For 12 point defects in crystals that contain tin, the maximum gap near the Fermi level, substitution energy, change in volume per atom and distance to the site's neighbours were calculated with LDA using CP2K. The results are collected in the following table.

```
crystal,crystal structure,defect,max. gap near the Fermi level (eV),substitution energy (eV),change in volume (%),mean distance to neighbours (Å)
Si4SnC5,P3m1,"Ge-doped, cell of 40 atoms",1.2,-1.9,-1.7,1.92
GeSn3O8,P2,"Ti-doped, cell of 24 atoms",2.1,-4.7,-1.8,1.95
SnO2,I4_1/amd,"Ti-doped, cell of 30 atoms",2.1,-4.6,-1.5,1.96
Si3SnO8,P2/m,"Sb-doped, cell of 48 atoms",2.0,7.1,4.0,2.06
Si13Sn,R3,"B-doped, cell of 28 atoms",0.4,0.8,-3.1,2.09
ZnSnP2,I-42d,"N-doped, cell of 32 atoms",0.5,0.7,-3.1,2.10
Si2GeSn,R3m,"B-doped, cell of 28 atoms",0.3,0.7,-3.0,2.19
CdSnP2,I-42d,"Ag-doped, cell of 32 atoms",0.4,1.0,-0.8,2.44
Sn2SeO3,R-3m,"P-doped, cell of 24 atoms",0.9,2.3,0.5,2.52
MgSnAsP,I2_12_12_1,"Bi-doped, cell of 32 atoms",0.3,1.3,1.3,2.72
ZrSnSe3S,P3m1,"Br-doped, cell of 24 atoms",0.2,-0.2,0.9,2.79
SnS2,Fd-3m,"Te-doped, cell of 48 atoms",0.6,0.9,1.4,2.83
```

- Ge-doped Si4SnC5 and Ti-doped GeSn3O8 have nearly the same distance to the site's neighbours (1.92 Å and 1.95 Å) but clearly different values of the maximum gap near the Fermi level (1.2 eV and 2.1 eV).
- There is a general tendency for the maximum gap near the Fermi level to be smaller in crystals whose distance to the site's neighbours is larger.
- The tendency does not hold for Te-doped SnS2 and B-doped Si2GeSn. Although the distance to the site's neighbours of Te-doped SnS2 is larger (2.83 Å, compared with 2.19 Å), its maximum gap near the Fermi level of 0.6 eV is larger than the 0.3 eV of B-doped Si2GeSn.
- The same departure is seen for P-doped Sn2SeO3 relative to B-doped Si13Sn. Although P-doped Sn2SeO3 has the larger distance to the site's neighbours (2.52 Å against 2.09 Å for B-doped Si13Sn), its maximum gap near the Fermi level, 0.9 eV, is larger than that of B-doped Si13Sn, which is 0.4 eV.
- For the 4 entries that contain oxygen, the maximum gap near the Fermi level averages 1.8 eV. The remaining entries average 0.5 eV.

All defects are taken as neutral. Their energies are given for exchange of atoms with the pure elements.